Below, the maximum gap near the Fermi level and outward shift of the neighbours of 12 point defects in crystals that contain tellurium are shown. These values were obtained from PBE calculations in VASP 6.6.1.

```
crystal	crystal structure	defect	max. gap near the Fermi level (eV)	mean outward shift of neighbours (Å)
HfTeSe	–	Te-on-Se antisite, sheet, cell of 36 atoms	0.4	0.046
TeSe2	P4_32_12	Te-on-Se antisite, cell of 24 atoms	0.5	0.061
MgPbTeSe	R3m	Se-on-Pb antisite, cell of 28 atoms	0.6	0.078
ZnCd3Te4	P3m1	Cd-on-Zn antisite, cell of 32 atoms	0.6	0.124
WTe2	–	W-on-Te antisite, sheet, cell of 36 atoms	0.8	0.223
Zn3TeSeS	P3m1	Zn vacancy (next to 3 Se and 1 Te), +0.75% biaxial strain in the (0001) plane, cell of 23 atoms	0.9	-0.134
MgCd2Te2Se	P3m1	Te vacancy (next to 4 Cd), cell of 23 atoms	1.1	-0.096
ZnCdTe2	R3m	Te vacancy (next to 3 Cd and 1 Zn), cell of 27 atoms	1.2	-0.386
MgZnCd2Te4	I-4	Mg-on-Zn antisite, cell of 32 atoms	1.2	0.102
MgTe	wurtzite	Mg-on-Te antisite, −0.5% biaxial strain in the (0001) plane, cell of 36 atoms	1.3	0.147
ZnTe	zinc blende	Te vacancy, cell of 31 atoms	1.4	-0.087
WTeO6	R-3	W-on-Te antisite, +1% biaxial strain in the (0001) plane, cell of 32 atoms	1.6	-0.018
```

In this table, no clear relation is seen between maximum gap near the Fermi level and outward shift of the neighbours. A mean maximum gap near the Fermi level of 0.7 eV is obtained for the 5 crystals that contain selenium. The remaining crystals give 1.2 eV. Of all entries, the maximum gap near the Fermi level of the W-on-Te antisite in WTeO6 is largest (1.6 eV). That of the Te-on-Se antisite in HfTeSe is smallest (0.4 eV).